# The density and volume per atom of crystals of space group P4/mmm

This table gives calculated density and volume per atom for 8 crystals of space group P4/mmm. The method is PBE, and the program is VASP. The column of mean atomic masses is derived from the formulas rather than computed.

| crystal | mean atomic mass (u) | density (g/cm³) | volume per atom (Å³) |
|---|---|---|---|
| ZnCd2Se2S | 80 | 5.3 | 25.11 |
| Al3As | 39 | 3.2 | 20.20 |
| Mo3Si4 | 57 | 5.0 | 18.92 |
| Mg5SnN2 | 34 | 3.1 | 17.90 |
| Ti5W | 71 | 6.9 | 16.88 |
| SrPtB2 | 76 | 7.8 | 16.22 |
| PtB10 | 28 | 5.5 | 8.39 |
| Ta2H5 | 52 | 10.7 | 8.13 |

The largest volume per atom belongs to ZnCd2Se2S (25.11 Å³), the smallest volume per atom to Ta2H5 (8.13 Å³). There is a tendency for the volume per atom to be smaller in crystals whose density is higher.

ZnCd2Se2S and Mg5SnN2 go against the tendency. With 5.3 g/cm³ against 3.1 g/cm³, the density of ZnCd2Se2S is higher, while its volume per atom, 25.11 Å³, is larger than that of Mg5SnN2, 17.90 Å³. Why is ZnCd2Se2S the denser crystal despite its larger volume per atom? Its atoms are heavier on average, 80 u compared with 34 u for Mg5SnN2. Since density is mean atomic mass divided by volume per atom, this accounts for the difference.